Here are calculated values for 6 crystals of space group Fd-3m that contain oxygen, covering refractive index and effective hole mass, obtained with PBEsol using VASP 6.6.1.

```
crystal   long-wavelength refractive index  hole mass (mₑ)
Lu2Si2O7                               2.0            1.32
NaTaO3                                 2.1            1.25
In2Ge2O7                               2.2            1.82
Lu2Zr2O7                               2.2            1.22
Lu2Ti2O7                               2.5            1.15
La2Ti2O7                               2.5            0.65
```

There is a general tendency for the refractive index to be lower where the effective hole mass is larger, with some exceptions. This does not hold for In2Ge2O7 and NaTaO3: the effective hole mass of In2Ge2O7 is larger (1.82 mₑ compared with 1.25 mₑ), but its refractive index is higher, 2.2 against 2.1.